### Calculated elastic constant C11, Debye temperature and minimum direct gap of crystals of space group R-3

For 6 crystals of space group R-3, the following table gives the elastic constant C11, Debye temperature and minimum direct gap as calculated with LDA in CP2K 2026.2.

```
crystal    C11 (GPa)  elastic Debye temperature (K)  minimum direct gap (eV)
La2SnPbO6      217.3                         314.94                      2.6
CaPbO3         223.3                         377.81                      2.1
KSbO3          176.8                         378.74                      2.9
MgSnO3         307.2                         574.42                      3.0
MgGeO3         379.1                         719.40                      4.3
MgTiO3         352.5                         748.68                      3.7
```

Where the minimum direct gap is larger, the Debye temperature is mostly higher too. The tendency does not hold for La2SnPbO6 and CaPbO3. With 2.6 eV against 2.1 eV, La2SnPbO6 has the larger minimum direct gap, yet its Debye temperature is lower: 314.94 K against 377.81 K.